**Data set on crystals of space group P2/m: effective electron mass and band gap**

The table below lists the effective electron mass and band gap of 6 crystals of space group P2/m, as calculated with rev-vdW-DF2 in Quantum ESPRESSO. Unlike the other columns, the mean atomic mass is obtained directly from the composition.

| crystal | electron mass (mₑ) | band gap (eV) | mean atomic mass (u) |
|---|---|---|---|
| CdPbBr4 | 0.7 | 2.6 | 107 |
| SnPbCl4 | 0.5 | 2.2 | 78 |
| GeBiSbTe4 | 0.1 | 0.4 | 131 |
| SnPbI4 | 0.3 | 1.9 | 139 |
| BaSrTl4O4 | 0.3 | 1.4 | 111 |
| CdPbCl4 | 0.7 | 3.2 | 77 |

When the crystals are compared in pairs, the one with the larger effective electron mass usually also has the larger band gap. Of the crystals listed, CdPbCl4 has the largest band gap, 3.2 eV, and GeBiSbTe4 has the smallest band gap, 0.4 eV.